Below are the density of states near the Fermi level, mean nearest-neighbour distance and surface energy for 8 films with (110) faces. All values were calculated with PBEsol using VASP 6.6.1.

```
crystal      crystal structure    film  DOS within 0.2 eV of the Fermi level (states/eV per atom)  mean nearest-neighbour distance (Å)  surface energy (J/m²)
AlSb(110)                 Cmcm  16.7 Å                                                       0.40                                 2.77                    0.5
LaMg3(110)               Fm-3m   7.9 Å                                                       0.84                                 3.15                    0.9
CuTe(110)            rock salt   9.5 Å                                                       0.47                                 2.62                    0.6
Cs(110)                    fcc  13.4 Å                                                       1.18                                 5.36                    0.1
CoNiB2(110)               Amm2   5.2 Å                                                       0.45                                 1.92                    2.2
CuAu3(110)              P4/mmm   8.1 Å                                                       0.32                                 2.68                    1.3
FeCo(110)            CsCl type   6.0 Å                                                       0.74                                 2.39                    2.6
Cr2In(110)              I4/mmm   4.3 Å                                                       1.02                                 2.29                    1.5
```

Comparing the density of states near the Fermi level with the mean nearest-neighbour distance does not reveal any clear pattern here.